The following table gives the calculated substitution energy, change in volume per atom and distance to the site's neighbours of 14 molybdenum-doped crystals. The calculations were carried out with PBEsol in Quantum ESPRESSO.

| crystal | crystal structure | defect | substitution energy (eV) | change in volume (%) | mean distance to neighbours (Å) |
|---|---|---|---|---|---|
| K2TaNbO6 | P4/mmm | Mo-doped, cell of 40 atoms | 3.36 | -0.7 | 1.9470 |
| Hf2TiC2N | I4mm | Mo-doped, cell of 30 atoms | 2.66 | -1.2 | 2.2480 |
| TiB2 | P6/mmm | Mo-doped, cell of 24 atoms | 1.88 | 0.0 | 2.3700 |
| VB2 | P6/mmm | Mo-doped, cell of 24 atoms | 1.39 | 1.7 | 2.3200 |
| TaVC2 | R-3m | Mo-doped, cell of 28 atoms | 1.31 | -0.5 | 2.1908 |
| HfNbC2 | R-3m | Mo-doped, cell of 28 atoms | 1.30 | -0.6 | 2.2255 |
| TiC | rock salt | Mo-doped, cell of 32 atoms | 1.13 | -0.1 | 2.1443 |
| Li2ZrWO6 | R3 | Mo-doped, cell of 40 atoms | 0.95 | -0.1 | 1.9241 |
| VBS4 | I-4 | Mo-doped, cell of 30 atoms | 0.89 | 1.5 | 2.2119 |
| In3BiO6 | R3 | Mo-doped, cell of 30 atoms | 0.82 | -1.0 | 2.0906 |
| CaWO4 | I4_1/a | Mo-doped, cell of 24 atoms | 0.47 | -0.1 | 1.7798 |
| TaV2 | cubic Laves | Mo-doped, cell of 24 atoms | 0.08 | -0.6 | 2.9402 |
| CrN | rock salt | Mo-doped, cell of 32 atoms | -0.09 | 1.1 | 2.0991 |
| WSi2 | I4/mmm | Mo-doped, cell of 27 atoms | -0.49 | -0.1 | 2.6052 |

No clear relation between the change in volume per atom and the substitution energy can be discerned in this table. When the 3 crystals that contain boron are taken separately, their changes in volume per atom average 1.1 %. The other crystals average -0.4 %. Energies are given for neutral defects. The pure elements serve as the reservoirs with which atoms are exchanged.